For 9 films with (10-10) faces that contain phosphorus, the surface energy, electron affinity, ionisation energy and band gap given below were calculated with PBEsol using Quantum ESPRESSO 7.5.

```
crystal            crystal structure    film  surface energy (J/m²)  electron affinity (eV)  ionisation energy (eV)  band gap (eV)
BP(10-10)                   wurtzite  11.0 Å                    1.7                     4.5                    5.00           0.46
Ga3As2P(10-10)                P6_3mc   3.4 Å                    0.5                     3.5                    5.31           1.76
BaP2C(10-10)                    R-3m   9.0 Å                    0.0                     3.6                    4.50           0.87
Al6SbAs3P2(10-10)               P31m   6.0 Å                    0.8                     4.5                    5.38           0.84
BaNaP(10-10)                   P-62m  13.6 Å                    0.6                     1.8                    2.40           0.61
InP(10-10)                  wurtzite  10.8 Å                    0.6                     4.1                    5.16           1.02
GaP(10-10)                  wurtzite  13.3 Å                    0.8                     4.0                    5.21           1.25
AlP(10-10)                  wurtzite  16.7 Å                    0.9                     4.0                    5.69           1.71
CaLiP(10-10)                   P-62m   6.0 Å                    1.1                     2.3                    3.08           0.74
```

The band gap ranges from 0.46 eV for BP(10-10) to 1.76 eV for Ga3As2P(10-10). Band gap and ionisation energy tend to rise together, a larger band gap mostly going with a higher ionisation energy. Although the band gap of InP(10-10) is larger than that of Al6SbAs3P2(10-10) (1.02 eV against 0.84 eV), its ionisation energy is lower (5.16 eV against 5.38 eV).